## Table: volume per atom, minimum direct gap and effective hole mass for crystals that contain bismuth

This table holds the volume per atom, minimum direct gap and effective hole mass for 16 crystals that contain bismuth. None of it is measured: the numbers were computed with PBEsol, using VASP 6.6.1.

```
crystal,structure,volume per atom (Å³),minimum direct gap (eV),hole mass (mₑ)
In2BiSe4,P4/nnc,29.582,1.635,0.6
K4BiPCl12,R-3m,27.909,1.017,2.0
Li3BiTe3,R3c,27.284,1.759,0.6
BiF3,ReO3 type,23.030,2.962,0.3
Ca2TaBiO6,Amm2,20.993,3.398,1.6
Cs2AgBiF6,Fm-3m,20.157,3.313,0.8
Cs2NaBiF6,Fm-3m,19.111,5.163,5.4
BiClO,P4/nmm,18.435,2.905,1.0
Ba2NbBiO6,I4/m,15.465,2.188,0.4
AuBiTe2O8,P2,15.157,1.094,2.5
GaInBi2O6,P-6m2,14.351,1.900,1.3
TaBi2PO8,P2/c,14.304,3.869,1.2
VBi2PO8,I-4,12.136,2.235,1.1
GaBiO3,R-3c,11.592,2.525,0.9
ZnSiBi2O6,R3,11.429,3.045,1.3
LiTi2BiO6,R3,11.294,2.807,2.0
```

Of all the entries, Cs2NaBiF6 has the largest minimum direct gap, at 5.163 eV, and K4BiPCl12 has the smallest, at 1.017 eV. Plotting the volume per atom against the minimum direct gap for this set gives no clear pattern.